# Calculated mean nearest-neighbour distance and band gap for crystals of four elements

For 8 crystals of four elements, the mean nearest-neighbour distance and band gap were calculated with PBE+D4+U using VASP 6.6.1, and the results are collected below. The column for the mean atomic mass is taken from the formula rather than from the calculations.

| crystal | structure | mean nearest-neighbour distance (Å) | band gap (eV) | mean atomic mass (u) |
|---|---|---|---|---|
| Cs2AlCuI6 | Fm-3m | 3.0462 | 0.00 | 111.77 |
| In2Cu2SeS3 | C2 | 2.3641 | 0.65 | 66.49 |
| Cs2AlCuBr6 | Fm-3m | 2.8008 | 1.00 | 83.58 |
| AlInCdO4 | R3m | 2.0035 | 1.00 | 45.46 |
| Ga2Cu2SeS3 | C2 | 2.3001 | 1.38 | 55.21 |
| Cs2AlCuCl6 | Fm-3m | 2.6275 | 1.93 | 56.90 |
| ZnAlInO4 | R3m | 1.9424 | 2.24 | 38.74 |
| MgAlInO4 | R3m | 1.9468 | 2.61 | 32.87 |

The band gap ranges from 0.00 eV for Cs2AlCuI6 up to 2.61 eV for MgAlInO4. The mean atomic mass mostly falls as the band gap rises.

Cs2AlCuCl6 does not fit this tendency. Its band gap is larger than that of AlInCdO4 (1.93 eV against 1.00 eV), yet its mean atomic mass is higher (56.90 u against 45.46 u). Averaged over the 3 crystals that contain oxygen, the band gap is 1.95 eV. For the rest it is 0.99 eV. Calculations of this kind do not show whether all of these crystals can actually be made, and some of them exist only on paper.